Calculated energy above the bulk, minimum direct gap and electron affinity for sheets that contain iodine

The table below lists the energy above the bulk, minimum direct gap and electron affinity of 10 sheets that contain iodine. All values were calculated with r2SCAN+D3(BJ) in VASP 6.6.1.

| crystal | form | energy above the bulk (J/m²) | minimum direct gap (eV) | electron affinity (eV) |
|---|---|---|---|---|
| Mg3ICl5 | single layer | 0.160 | 5.9 | 1.66 |
| MgI2 | 4 layers | 0.195 | 4.6 | 2.48 |
| PbI2 | 2 layers | 0.169 | 2.9 | 3.72 |
| BiI3 | single layer | 0.174 | 3.1 | 3.84 |
| SbAsI6 | single layer | 0.195 | 2.3 | 3.94 |
| BiSbS2I2 | 2 layers | 0.392 | 2.0 | 3.94 |
| MgZnI4 | single layer | 0.197 | 2.8 | 4.03 |
| ZrIN | 2 layers | 0.248 | 1.7 | 4.42 |
| HgI2 | 2 layers | 0.206 | 1.8 | 4.46 |
| BiIO | 3 layers | 0.275 | 2.2 | 4.69 |

BiSbS2I2 came out with the highest energy above the bulk, 0.392 J/m², and Mg3ICl5 with the lowest energy above the bulk, 0.160 J/m². Crystals with a higher energy above the bulk tended to have a smaller minimum direct gap. The trend was broken by MgI2 and PbI2: although the energy above the bulk of MgI2 (0.195 J/m²) was higher than that of PbI2 (0.169 J/m²), its minimum direct gap (4.6 eV) was larger than that of PbI2 (2.9 eV).